**Maximum gap near the Fermi level and substitution energy across a set of phosphorus-doped crystals**

Each row of the table is one of 15 phosphorus-doped crystals, and the columns give the maximum gap near the Fermi level and substitution energy. These values were obtained by calculation with PBEsol in VASP.

| crystal | crystal structure | defect | max. gap near the Fermi level (eV) | substitution energy (eV) |
|---|---|---|---|---|
| Al2SbAs | P-4m2 | P-doped, cell of 32 atoms | 0.6 | -0.9 |
| Al2Ga2SbAs3 | C2 | P-doped, cell of 32 atoms | 0.8 | -0.2 |
| GaAlAs2 | P-4m2 | P-doped, cell of 32 atoms | 1.0 | -0.2 |
| Al5GaAs6 | Pmm2 | P-doped, cell of 24 atoms | 1.3 | -0.2 |
| TeSe5 | P1 | P-doped, cell of 30 atoms | 0.4 | 0.5 |
| As4Te3S3 | – | P-doped, sheet, cell of 20 atoms | 0.7 | 0.6 |
| PtS | P4_2/mmc | P-doped, +1.5% biaxial strain in the (001) plane, cell of 32 atoms | 0.6 | 0.6 |
| MnSe | R-3m | P-doped, cell of 28 atoms | 0.3 | 0.7 |
| Cu6Hg3As4S12 | R3 | P-doped, cell of 25 atoms | 0.3 | 0.8 |
| Zn3SeS2 | C222_1 | P-doped, cell of 24 atoms | 1.4 | 2.1 |
| Ba2Bi2Se3O2 | C2/m | P-doped, cell of 27 atoms | 1.1 | 2.3 |
| BC2N | P222_1 | P-doped, −0.8% biaxial strain in the (010) plane, cell of 32 atoms | 1.3 | 4.2 |
| Bi2SO2 | I4/mmm | P-doped, cell of 25 atoms | 0.4 | 5.4 |
| La5YO9 | Cm | P-doped, cell of 30 atoms | 2.3 | 6.2 |
| TiO2 | Pbcn | P-doped, cell of 24 atoms | 0.9 | 6.4 |

Plotting substitution energy against maximum gap near the Fermi level for these crystals would give no clear trend. The defects here are neutral, and their energies are for atoms exchanged with the pure elements.